Calculations with PBEsol in VASP give the maximum atomic spin moment and formation energy listed below for 16 crystals of space group P6_3/mmc that contain cobalt. Unlike the other columns, the mean atomic mass is not calculated but taken from the formula.

```
crystal,max. spin moment of an atom (μB),mean atomic mass (u),formation energy (eV/atom)
MnCoSi,2.125,47,-0.48
CrCoGe,1.628,61,-0.13
CoRu2,1.034,87,0.10
InCoAu,0.728,124,0.12
CoNi3,1.745,59,0.02
CoCuPt,1.861,106,0.12
Co2Pd,1.871,75,0.23
CrCoSi,1.336,46,-0.36
Nb2Co3Ru,0.312,77,-0.20
CoNiSi,0.203,49,-0.53
CoPd3,2.071,95,0.06
Co3W,0.318,90,-0.14
LiTlCo2,1.395,82,0.33
InCoCu,1.151,79,0.17
CoCu3,1.309,62,0.19
MgCo2,1.306,47,-0.01
```

There is no clear tendency linking the maximum atomic spin moment to the formation energy here. The maximum atomic spin moment is largest for MnCoSi, at 2.125 μB, and smallest for CoNiSi, at 0.203 μB.